This table gives the elastic constant C33 and Debye temperature of 10 crystals that contain tantalum. All values were calculated with PBEsol using the unnamed code.

```
crystal            C33 (GPa)  elastic Debye temperature (K)
TaW2N3 (P-62m)           794                         542.83
ZrTaSi2 (R-3m)           177                         353.35
Ta2Al5Ru (P4/mmm)        242                         418.60
Ti6Ta (I4/mmm)           153                         260.38
Ta2C (P-31m)             505                         439.03
ZrTaAl2 (P4/mmm)         184                         370.63
Zr2Ta2CN (P3m1)          366                         336.88
TaB2 (P6_3/mmc)          665                         705.29
TaVN (P4/nmm)            496                         549.03
TaVN2 (P-6)              683                         632.62
```

The Debye temperature ranges from 260.38 K for Ti6Ta to 705.29 K for TaB2. Crystals with a higher elastic constant C33 tend to have a higher Debye temperature as well, although the trend is not without exceptions. This does not hold for TaW2N3 and TaB2. Although the elastic constant C33 of TaW2N3 is higher (794 GPa compared with 665 GPa), its Debye temperature of 542.83 K is lower than the 705.29 K of TaB2. Of the crystals in the table, 3 contain zirconium. Their mean Debye temperature is 353.62 K, while that of the others is 506.83 K.